For 8 crystals of space group P3m1, the volume per atom and effective electron mass were calculated with PBEsol using VASP 6.6.1, and the results are collected in the table below.

| crystal | volume per atom (Å³) | electron mass (mₑ) |
|---|---|---|
| GaInBN3 | 10.778 | 0.18 |
| Al7InN8 | 11.043 | 0.47 |
| MgZn4O5 | 11.856 | 0.19 |
| HfTiSi2C4 | 12.245 | 0.55 |
| AlGa5In2P8 | 21.404 | 0.17 |
| Sc2AlGaP4 | 22.917 | 1.57 |
| Mg3Te2S | 29.438 | 0.22 |
| Mg2Cd4Te3Se3 | 30.654 | 0.09 |

Within this set, knowing the volume per atom of a crystal says little about its effective electron mass. The largest effective electron mass in the table belongs to Sc2AlGaP4, at 1.57 mₑ, and the smallest to Mg2Cd4Te3Se3, at 0.09 mₑ.